For 18 crystals of space group C2/m, the densities of states near the Fermi level given here were calculated with PBEsol, using FLEUR. Before these calculations, the structures were relaxed with PBE. The mean atomic mass is taken from the formula of each crystal, not from the calculations.

| crystal | mean atomic mass (u) | DOS within 0.2 eV of the Fermi level (states/eV per atom) |
|---|---|---|
| BaBiO3 | 79 | 0.0 |
| WMoSi4 | 65 | 0.1 |
| GaAlSb2 | 85 | 0.3 |
| AlAg | 67 | 0.4 |
| Zn2Al5 | 38 | 0.4 |
| NbW6 | 171 | 0.4 |
| Ge3Sn4 | 99 | 0.5 |
| InAuSb2 | 139 | 0.5 |
| Hf4CuAu | 162 | 0.5 |
| Al3Co2Cu | 44 | 0.6 |
| TiNi4W | 78 | 0.6 |
| Al5Co2Ru3 | 56 | 0.6 |
| VNi4Mo | 64 | 0.8 |
| Mn4AlGaP4 | 44 | 0.9 |
| Ca6InAu | 69 | 1.0 |
| Rh4Ru3 | 102 | 1.1 |
| Co2IrRu | 103 | 1.4 |
| PdPt | 151 | 2.0 |

PdPt shows the highest density of states near the Fermi level in the table (2.0 states/eV per atom), while the lowest belongs to BaBiO3 (0.0 states/eV per atom). The density of states near the Fermi level does not follow the mean atomic mass in any clear way here. Among the 3 crystals that contain ruthenium, the density of states near the Fermi level averages 1.0 states/eV per atom, while the others average 0.6 states/eV per atom.